**A table of mean nearest-neighbour distance, electron affinity and band gap for films that contain oxygen**

I calculated the mean nearest-neighbour distance, electron affinity and band gap of 10 films that contain oxygen with LDA. The program used was SIESTA 5.4.2. The results are collected in the table.

| crystal | crystal structure | film | mean nearest-neighbour distance (Å) | electron affinity (eV) | band gap (eV) |
|---|---|---|---|---|---|
| K2PdO2(010) | Immm | 5.3 Å | 2.173 | 1.011 | 0.59 |
| HfO2(100) | P4_2/nmc | 7.0 Å | 1.989 | 2.345 | 3.64 |
| MgZnO2(110) | P4/mmm | 4.2 Å | 2.086 | 3.102 | 1.59 |
| HfSiO4(110) | I4_1/amd | 9.3 Å | 1.708 | 3.579 | 4.50 |
| LiGaO2(100) | Pna2_1 | 8.1 Å | 1.801 | 4.017 | 1.96 |
| SiO2(001) | rutile | 6.7 Å | 1.697 | 4.704 | 2.30 |
| GeO2(0001) | – | 10 Å, O at the surface | 1.755 | 4.975 | 3.48 |
| ZnO(10-10) | wurtzite | 11.2 Å | 1.906 | 5.037 | 1.11 |
| ZnSiO3(100) | C2/m | 11.8 Å | 1.801 | 5.054 | 1.74 |
| SnO2(001) | Pbcn | 7.9 Å | 2.024 | 6.859 | 0.60 |

Of all crystals in the table, HfSiO4(110) has the largest band gap, at 4.50 eV. K2PdO2(010) has the smallest band gap, at 0.59 eV. Crystals with a larger mean nearest-neighbour distance tend to have a smaller band gap. This is a general trend and not a strict rule.

The trend does not hold for HfO2(100) and LiGaO2(100). HfO2(100) has a mean nearest-neighbour distance of 1.989 Å, while LiGaO2(100) has 1.801 Å. However, HfO2(100) has a band gap of 3.64 eV, which is larger than the 1.96 eV of LiGaO2(100). Compare HfSiO4(110) and SiO2(001). Their mean nearest-neighbour distance is almost the same, 1.708 Å and 1.697 Å. Their band gap is not, with 4.50 eV for HfSiO4(110) and 2.30 eV for SiO2(001).